# Calculated volume per atom and formation energy of crystals of space group Immm that contain oxygen

Listed below are the volume per atom and formation energy of 12 crystals of space group Immm that contain oxygen, as calculated using SevenNet-l3i5+D3(BJ) and the SevenNet 0.13.0 code. The values of the mean atomic mass derive from the formula of each crystal, not from the calculations.

\begin{tabular}{lrrr}
\hline
crystal & volume per atom (Å³) & formation energy (eV/atom) & mean atomic mass (u) \\
\hline
HfTi3O8 & 11.021 & -3.168 & 38 \\
ZrTi2O6 & 9.888 & -2.987 & 31 \\
CaMg4O5 & 10.264 & -2.821 & 22 \\
TiSi3O8 & 8.463 & -2.757 & 22 \\
Mg4CdO5 & 10.241 & -2.428 & 29 \\
HfSn3O8 & 12.473 & -2.207 & 55 \\
TiSn3O8 & 11.951 & -2.058 & 44 \\
TiGe3O8 & 9.819 & -2.029 & 33 \\
BaSr3O8 & 14.765 & -1.971 & 44 \\
Ba3SrO8 & 16.212 & -1.957 & 52 \\
SiGe2SnO8 & 9.822 & -1.902 & 35 \\
ZrGe2O6 & 10.156 & -1.823 & 37 \\
\hline
\end{tabular}

The data suggest that the volume per atom is generally larger in crystals whose mean atomic mass is higher. An exception is SiGe2SnO8: its mean atomic mass (35 u) is higher than that of CaMg4O5 (22 u), yet its volume per atom (9.822 Å³) is smaller than that of CaMg4O5 (10.264 Å³).

Another departure concerns TiGe3O8, whose mean atomic mass of 33 u exceeds the 29 u of Mg4CdO5, while its volume per atom of 9.819 Å³ is smaller than the 10.241 Å³ obtained for Mg4CdO5. Among the crystals considered, Ba3SrO8 has the largest volume per atom (16.212 Å³) and TiSi3O8 the smallest (8.463 Å³). The volume per atom increases with each step down the group, as seen in the series TiSi3O8 8.463 Å³, TiGe3O8 9.819 Å³, TiSn3O8 11.951 Å³.